This memo collects calculated minimum direct gap, mean nearest-neighbour distance and ionisation energy for 10 films with (110) faces that contain oxygen. The calculations were run with PBEsol in the unnamed plane-wave code.

| crystal | crystal structure | film | minimum direct gap (eV) | mean nearest-neighbour distance (Å) | ionisation energy (eV) |
|---|---|---|---|---|---|
| Ca3CdO4(110) | P4/mmm | 7.1 Å | 2.2 | 2.3299 | 4.21 |
| HfO2(110) | – | 11 Å, O at the surface | 4.0 | 2.0375 | 5.69 |
| Cu4SeO(110) | P-43m | 6.6 Å | 0.9 | 1.9405 | 5.20 |
| Bi2SeO6(110) | Ccce | 5.3 Å | 3.0 | 1.8736 | 6.37 |
| GeO2(110) | rutile | 9.4 Å | 1.4 | 1.8513 | 7.66 |
| ZnMoO4(110) | P2/c | 7.2 Å | 2.6 | 1.8052 | 7.96 |
| Mg2V2O7(110) | C2/m | 15.1 Å | 2.7 | 1.7679 | 7.41 |
| SiGeO4(110) | I4_1md | 6.5 Å | 3.0 | 1.7635 | 8.49 |
| ThSiO4(110) | I4_1/amd | 12.6 Å | 4.3 | 1.7584 | 7.08 |
| SiO2(110) | C222_1 | 4.3 Å | 5.5 | 1.6309 | 8.36 |

The largest mean nearest-neighbour distance in the table belongs to Ca3CdO4(110) (2.3299 Å), and the smallest belongs to SiO2(110) (1.6309 Å). In most cases, a higher ionisation energy goes together with a smaller mean nearest-neighbour distance. One exception: ZnMoO4(110) has a higher ionisation energy than ThSiO4(110) (7.96 eV against 7.08 eV), while the mean nearest-neighbour distance of ZnMoO4(110) is larger (1.8052 Å against 1.7584 Å).